Computed band gap, lattice parameter a and electronic permittivity for crystals of space group F-43m that contain chlorine

The following table summarizes the band gap, lattice parameter a and electronic permittivity of 9 crystals of space group F-43m that contain chlorine, as calculated with VASP at the PBE level.

| crystal | band gap (eV) | a (Å) | electronic relative permittivity |
|---|---|---|---|
| CsKAgSbCl6 | 1.3 | 10.764 | 4.28 |
| CsKTeCl6 | 2.7 | 10.613 | 3.08 |
| CsRbZrCl6 | 3.7 | 10.603 | 2.78 |
| CsRbHfCl6 | 4.2 | 10.578 | 2.72 |
| CsRbPtCl6 | 2.0 | 10.403 | 2.98 |
| CsClO4 | 5.3 | 8.083 | 2.09 |
| RbClO4 | 5.2 | 7.803 | 2.05 |
| TlClO4 | 4.6 | 7.784 | 2.51 |
| KClO4 | 5.1 | 7.631 | 2.04 |

The lattice parameter a ranges from 7.631 Å for KClO4 to 10.764 Å for CsKAgSbCl6. A tendency for the electronic permittivity to be higher in crystals whose lattice parameter a is larger can be seen in the table. An exception is found for CsRbZrCl6 and CsRbPtCl6. The lattice parameter a of CsRbZrCl6 is larger (10.603 Å against 10.403 Å), yet its electronic permittivity is lower (2.78 against 2.98). The lattice parameter a rises consistently along the series KClO4 7.631 Å, RbClO4 7.803 Å, CsClO4 8.083 Å, in which one element is exchanged for the one below it in the same group. The 4 crystals that contain oxygen have a mean lattice parameter a of 7.825 Å, compared with 10.592 Å for the others.

Calculations of this kind do not establish whether all of these crystals can be made, and some of them exist only on paper.